I ran PBEsol calculations in GPAW for 6 crystals of space group R3m, and the table gives the resulting c-axis lattice thermal conductivity at 300 K, band gap and lattice parameter a. I took the mean atomic mass directly from the formula, as it did not come out of the calculations.

| crystal | c-axis lattice thermal conductivity at 300 K (W/(m K)) | band gap (eV) | mean atomic mass (u) | a (Å) |
|---|---|---|---|---|
| AlBAsN | 92.86 | 0.154 | 31.7 | 3.25 |
| AlBP2 | 59.24 | 0.343 | 24.9 | 3.51 |
| ZnBeS2 | 24.27 | 2.687 | 34.6 | 3.61 |
| AlBAs2 | 47.63 | 0.338 | 46.9 | 3.68 |
| GaBAs2 | 37.38 | 0.213 | 57.6 | 3.69 |
| ZnBeSe2 | 20.25 | 2.239 | 58.1 | 3.81 |

- AlBAsN had the highest c-axis lattice thermal conductivity at 300 K in the table (92.86 W/(m K)), and ZnBeSe2 had the lowest c-axis lattice thermal conductivity at 300 K (20.25 W/(m K)).
- The c-axis lattice thermal conductivity at 300 K and the lattice parameter a tended to move in opposite directions: where the c-axis lattice thermal conductivity at 300 K was higher, the lattice parameter a was mostly smaller.
- AlBAs2 and ZnBeS2 did not fit this. The c-axis lattice thermal conductivity at 300 K of AlBAs2 was higher (47.63 W/(m K) against 24.27 W/(m K)), but its lattice parameter a was larger, 3.68 Å against 3.61 Å.
- The 3 crystals that contain aluminium had a mean c-axis lattice thermal conductivity at 300 K of 66.58 W/(m K), against 27.30 W/(m K) for the rest.